Calculated values of the band gap, density, effective electron mass and volume per atom are given below for 6 crystals of space group Pc that contain selenium. They were obtained with PBEsol, using VASP 6.6.1.

```
crystal      band gap (eV)  density (g/cm³)  electron mass (mₑ)  volume per atom (Å³)
NaIn2AgSe4             0.4             4.89                 0.1                 28.69
MgCdSeS                1.6             4.07                 0.2                 25.30
Cs2H2SeSO8             3.9             3.56                 0.9                 16.89
Ga4SnSe7               1.6             5.03                 0.2                 26.16
ZnCd3Se4               0.6             5.59                 0.1                 26.66
BaHg2Si2Se7            1.1             5.48                 0.3                 28.95
```

Crystals with a larger band gap tend to have a smaller volume per atom. An exception is provided by BaHg2Si2Se7 and NaIn2AgSe4. The band gap is larger for BaHg2Si2Se7, at 1.1 eV compared with 0.4 eV, yet the volume per atom of BaHg2Si2Se7 is larger, at 28.95 Å³ compared with 28.69 Å³. The band gap ranges from 0.4 eV for NaIn2AgSe4 to 3.9 eV for Cs2H2SeSO8.